## Minimum direct gaps for a set of crystals of two elements

For 10 crystals of two elements, we calculated the minimum direct gaps using rSCAN as implemented in GPAW, and the results are collected here. The crystal structures were relaxed beforehand with PBE. Mean atomic masses are taken from the chemical formulas rather than from the calculations.

```
crystal	structure	minimum direct gap (eV)	mean atomic mass (u)
MgTe2	Pa-3	1.33	93.2
AlP	wurtzite	2.82	29.0
SrC2	C2/c	2.97	37.2
Na2S	antifluorite	2.92	26.0
ZnSe2	Pa-3	1.33	74.4
ScN	P6_3/mmc	1.57	29.5
GaP	wurtzite	1.66	50.3
Rb2S	antifluorite	2.59	67.7
TiO2	fluorite	2.15	26.6
BP	zinc blende	3.57	20.9
```

AlP and ScN have nearly the same mean atomic mass (29.0 u and 29.5 u) but clearly different minimum direct gaps (2.82 eV and 1.57 eV). Crystals with a higher mean atomic mass tend to have a smaller minimum direct gap. An exception appears for SrC2 and TiO2, where SrC2 has the higher mean atomic mass (37.2 u against 26.6 u) but a larger minimum direct gap (2.97 eV against 2.15 eV).